Formation energy, volume per atom and effective electron mass of crystals that contain lithium

The table lists the formation energy, volume per atom and effective electron mass of 12 crystals that contain lithium, calculated with r2SCAN+rVV10 in the unnamed plane-wave code.

| crystal | formation energy (eV/atom) | volume per atom (Å³) | electron mass (mₑ) |
|---|---|---|---|
| Li2TaNbO6 (R-3) | -2.8856 | 10.49 | 0.66 |
| Li2TaNbO6 (C2/c) | -2.8350 | 11.73 | 1.54 |
| Li2MgNb2O7 (I4/mmm) | -2.6502 | 11.36 | 0.46 |
| Li2Nb2PbO7 (I4/mmm) | -2.5654 | 11.67 | 0.47 |
| Li2Nb2ZnO7 (I4/mmm) | -2.3674 | 11.33 | 0.77 |
| LiYS2 (I-42d) | -1.9384 | 25.13 | 0.79 |
| Li12Ga4SO11 (Amm2) | -1.8740 | 10.61 | 0.53 |
| KNaLi6Pb2O8 (P1) | -1.7014 | 11.76 | 0.46 |
| LiAlS2 (I-42d) | -1.5285 | 19.57 | 0.42 |
| LiBiBr2Cl2 (Cmmm) | -1.3959 | 28.29 | 0.58 |
| LiGaS2 (I-42d) | -1.2490 | 19.71 | 0.36 |
| LiBiTeO6 (Imma) | -1.1295 | 15.29 | 0.37 |

Crystals with a higher formation energy mostly have a larger volume per atom as well. Li12Ga4SO11 and Li2TaNbO6 (C2/c) go against this tendency: Li12Ga4SO11 has the higher formation energy (-1.8740 eV/atom against -2.8350 eV/atom), yet its volume per atom is smaller (10.61 Å³ against 11.73 Å³). LiBiTeO6 and LiYS2 form one more exception. LiBiTeO6 has the higher formation energy, -1.1295 eV/atom against -1.9384 eV/atom, but the volume per atom of LiBiTeO6, at 15.29 Å³, is smaller than the 25.13 Å³ we find for LiYS2.